The table below lists the lattice parameter a, minimum optical phonon frequency and maximum zone-centre phonon frequency without LO shift of 15 crystals of the NiAs type, all calculated with PBE in GPAW.

```
crystal  a (Å)  min. optical phonon at Γ (cm⁻¹)  max. phonon at Γ, no LO shift (cm⁻¹)
SnPb      4.58                             49.0                                 97.18
PbTe      4.56                            -25.9                                102.92
GaSn      4.37                             84.2                                140.05
SnSe      4.17                            -68.8                                142.16
CdSe      4.06                             52.0                                149.27
PtPb      4.37                             67.3                                154.34
PtBi      4.42                             66.0                                158.80
GaTe      4.09                             64.4                                184.29
FeTe      4.11                            110.8                                189.08
TiSb      4.04                            137.8                                236.25
TiSe      3.42                            166.4                                252.98
TaP       3.30                            143.5                                414.58
ZrN       3.19                            182.0                                624.14
NbN       2.98                            171.1                                644.03
TaN       2.92                            116.1                                655.98
```

Of all the crystals listed, SnPb has the largest lattice parameter a (4.58 Å) and TaN the smallest (2.92 Å). The lattice parameter a and the maximum zone-centre phonon frequency without LO shift broadly move in opposite directions: a larger lattice parameter a usually comes with a lower maximum zone-centre phonon frequency without LO shift. PtBi and SnSe run against this tendency. Although the lattice parameter a of PtBi is larger, 4.42 Å as against 4.17 Å, its maximum zone-centre phonon frequency without LO shift (158.80 cm⁻¹) is higher than that of SnSe (142.16 cm⁻¹). FeTe and CdSe also go against the tendency: FeTe has the larger lattice parameter a (4.11 Å against 4.06 Å), yet its maximum zone-centre phonon frequency without LO shift is higher than that of CdSe (189.08 cm⁻¹ against 149.27 cm⁻¹). Taken as a group, the 3 crystals that contain nitrogen average 3.03 Å in lattice parameter a, against 4.12 Å for all other entries. Negative values among the phonon frequencies in the table represent imaginary frequencies. Their presence means that this form of the structure is not stable.